The outward shift of the neighbours and maximum shift of a host atom given below for 17 point defects in crystals that contain selenium come from calculations with r2SCAN+rVV10 in the unnamed plane-wave code.

\begin{tabular}{lrrrr}
\hline
crystal & crystal structure & defect & mean outward shift of neighbours (Å) & max. shift of a host atom (Å) \\
\hline
WSeS & P6\_3mc & S-on-W antisite, cell of 24 atoms & 0.086 & 0.149 \\
Ga2In2TeSe3 & R3m & Te-on-Se antisite (site 3 of 3), cell of 32 atoms & 0.072 & 0.073 \\
BiSb3Te5Se & R3m & Te-on-Sb antisite (site 1 of 3), cell of 30 atoms & 0.030 & 0.227 \\
Hf3WSe8 & Pmm2 & Hf vacancy (site 2 of 3), cell of 23 atoms & 0.079 & 0.690 \\
Pb2SeS & P2/m & Pb vacancy (site 2 of 4), cell of 23 atoms & 0.097 & 0.161 \\
GaCuHg2Se4 & I-42m & Cu vacancy, cell of 31 atoms & -0.112 & 0.121 \\
W4Se7S & Pm & W vacancy (site 2 of 4), cell of 23 atoms & 0.015 & 0.450 \\
WMoTe2Se2 & P3m1 & Mo-on-W antisite (site 1 of 2), cell of 36 atoms & 0.000 & 0.008 \\
Mo4Te4Se3S & P3m1 & Mo-on-Se antisite (site 3 of 3), cell of 48 atoms & -0.034 & 0.088 \\
GeSe & Pnma & Ge vacancy, cell of 31 atoms & -0.066 & 0.206 \\
Ge3SnSe3S & Pm & Ge vacancy (next to 1 S and 2 Se), cell of 31 atoms & -0.035 & 0.209 \\
GeSnTeSe & Pm & Se vacancy (next to 3 Ge), cell of 31 atoms & -0.099 & 0.862 \\
MgPbTeSe & R3m & Te-on-Pb antisite, cell of 28 atoms & 0.045 & 0.441 \\
PtSn3Se8 & P-3m1 & Se vacancy (site 4 of 4), cell of 35 atoms & 0.058 & 0.615 \\
Mo4Te7Se & Cm & Mo vacancy (site 4 of 4), cell of 23 atoms & -0.031 & 0.444 \\
GaInSe2 & – & Se vacancy (next to 3 Ga), sheet, cell of 47 atoms & -0.169 & 0.396 \\
Ga2Se3 & I4\_1md & Se-on-Ga antisite, cell of 40 atoms & 0.185 & 0.506 \\
\hline
\end{tabular}

Across the table, the maximum shift of a host atom ranges from 0.008 Å for the Mo-on-W antisite in WMoTe2Se2 to 0.862 Å for the Se vacancy in GeSnTeSe. We see no clear connection between the outward shift of the neighbours and the maximum shift of a host atom among these crystals. The mean maximum shift of a host atom is 0.562 Å among the 3 crystals that contain tin and 0.283 Å among those that do not.